For 7 crystals that contain potassium, mean nearest-neighbour distance and density were computed at the PBE level using VASP and are summarized in the table. Unlike the other columns, the mean atomic mass follows from the chemical formula rather than from calculation.

| crystal | structure | mean atomic mass (u) | mean nearest-neighbour distance (Å) | density (g/cm³) |
|---|---|---|---|---|
| K8LiAlP4 | C2/m | 33.6 | 2.837 | 1.5 |
| KCuO | half-Heusler | 39.5 | 2.550 | 3.9 |
| KNaLi2I2Cl2 | R3m | 50.1 | 2.916 | 3.0 |
| KLuTeSe | Pmm2 | 105.2 | 2.890 | 4.1 |
| KIn2PC | P4mm | 62.3 | 2.523 | 3.9 |
| KLaNb2Se6 | P4/mmm | 83.8 | 2.734 | 5.3 |
| KInCu | half-Heusler | 72.5 | 3.088 | 4.0 |

- The highest density is found for KLaNb2Se6, the lowest density for K8LiAlP4.
- Crystals with a higher density tend to have a higher mean atomic mass.
- Compared with KNaLi2I2Cl2, KCuO has a higher density (3.9 g/cm³ against 3.0 g/cm³), while its mean atomic mass is lower (39.5 u against 50.1 u).
- Density is the mean atomic mass divided by the volume per atom. For KNaLi2I2Cl2 the volume per atom is 27.72 Å³, against 17.02 Å³ for KCuO, which makes KNaLi2I2Cl2 less dense despite its heavier atoms.

Calculations of this type do not determine synthesisability. Several of the crystals considered may exist only on paper.